This table contains 11 crystals of space group P3m1. Their band gaps were computed in VASP with HSE06. Before the values were calculated, the structures were relaxed with PBE. The mean atomic mass in the table is not a result of the calculations but follows from the formula.

```
crystal      band gap (eV)  mean atomic mass (u)
ZnCd3Se2S2           1.734                 78.08
ZrCdSeC              1.554                 73.65
MgHgS2               1.683                 72.25
Al4B4Sb5As3          0.000                 61.55
AlBSbP               1.310                 47.63
GaAlP2               2.264                 39.66
MgZn2O3              2.829                 33.84
Al6AsP5              2.347                 32.64
Si3Ge2C5             2.705                 28.96
ScAl2GaN4            4.134                 28.08
Al3InB2N6            2.151                 25.12
```

A tendency is seen for the mean atomic mass to fall as the band gap rises: a larger band gap mostly goes with a lower mean atomic mass. An exception is found in MgZn2O3 and Al3InB2N6: the band gap of MgZn2O3 is larger (2.829 eV against 2.151 eV), yet its mean atomic mass is higher (33.84 u against 25.12 u). The largest band gap in the table is found for ScAl2GaN4 (4.134 eV), the smallest for Al4B4Sb5As3 (0.000 eV). The 3 crystals that contain boron have a mean band gap of 1.154 eV. For the others, the mean is 2.406 eV.

It is not shown by calculations of this kind whether all of these crystals can be made, and some of them exist only on paper.